Listed are 13 films with (010) faces that contain bromine with their band gap and ionisation energy, each calculated with PBEsol in Quantum ESPRESSO.

| crystal | crystal structure | film | band gap (eV) | ionisation energy (eV) |
|---|---|---|---|---|
| Ca2BrF3(010) | – | 7 Å, Br at the surface | 5.152 | 7.50 |
| CsPbBr3(010) | Pnma | 4.5 Å | 3.822 | 6.35 |
| LiAg2Br3(010) | Cmmm | 8.4 Å | 0.855 | 4.99 |
| Si3GeBr(010) | – | 13 Å, H-capped, Br at the surface | 0.372 | 5.24 |
| Cs2BrClO6(010) | Cm | 6.4 Å | 4.400 | 6.40 |
| InBr(010) | Cmcm | 6.0 Å | 2.268 | 4.95 |
| Zr3Si3Br2N6F4(010) | – | 7 Å, Br at the surface | 2.769 | 5.81 |
| Li5BrCl4(010) | Immm | 5.1 Å | 4.888 | 6.32 |
| Cu2BrCl(010) | Pmc2_1 | 6.6 Å | 1.330 | 5.05 |
| Si2Ge2Br(010) | – | 13 Å, H-capped, Br at the surface | 0.216 | 5.18 |
| YTlBr4(010) | Cmmm | 20.9 Å | 2.833 | 6.47 |
| Sr2BrCl3(010) | – | 13 Å, Br at the surface | 4.499 | 7.19 |
| RbInBr4(010) | P2_1/c | 10.8 Å | 2.287 | 6.75 |

The ionisation energy ranges from 4.95 eV for InBr(010) to 7.50 eV for Ca2BrF3(010). Crystals with a larger band gap tend to have a higher ionisation energy as well. A counterexample is Li5BrCl4(010), whose band gap of 4.888 eV is larger than the 2.287 eV of RbInBr4(010), while its ionisation energy, 6.32 eV, is lower than the 6.75 eV found for RbInBr4(010). For the 3 crystals that contain silicon, the ionisation energy averages 5.41 eV. The remaining crystals average 6.20 eV. InBr(010) and RbInBr4(010) have nearly the same band gap, 2.268 eV and 2.287 eV, but clearly different values of ionisation energy, 4.95 eV and 6.75 eV.